The table below lists the density and volume per atom of 13 crystals of two elements, calculated with SevenNet-l3i5 in SevenNet. Unlike the other columns, the mean atomic mass is not obtained from the calculations but from the composition.

```
crystal    structure  density (g/cm³)  volume per atom (Å³)  mean atomic mass (u)
LiCl       CsCl type            2.008                 17.52                 21.20
ZrO2            C2/m            4.433                 15.39                 41.07
InF3            R-3c            4.453                 16.02                 42.95
SiGe            Imm2            3.806                 21.97                 50.36
MgZn2    cubic Laves            5.092                 16.86                 51.69
EuAl4         I4/mmm            4.034                 21.40                 51.98
NbC          WC type            7.415                 11.75                 52.46
MnGe           P2_13            7.869                 13.46                 63.78
NiAs     zinc blende            5.934                 18.70                 66.81
SiSn           P-6m2            4.326                 28.17                 73.40
NiPd         WC type           10.230                 13.40                 82.56
NbMo            Cmmm            9.245                 16.96                 94.43
TaC           P6_3mc           11.396                 14.06                 96.48
```

The volume per atom and the density tend to move in opposite directions: where the volume per atom is larger, the density is mostly lower. Comparing NiAs with ZrO2 gives a counterexample. The volume per atom is larger for NiAs (18.70 Å³ against 15.39 Å³), while the density is higher (5.934 g/cm³ against 4.433 g/cm³). Density follows from the mean atomic mass and the volume per atom. For NiAs the heavier atoms, at 66.81 u on average against 41.07 u for ZrO2, more than compensate for its larger volume per atom, so NiAs is the denser. Although the volume per atom is almost identical for MgZn2 and NbMo, at 16.86 Å³ and 16.96 Å³, their density differs markedly: 5.092 g/cm³ against 9.245 g/cm³. SiSn shows the largest volume per atom, 28.17 Å³, whereas NbC shows the smallest, 11.75 Å³.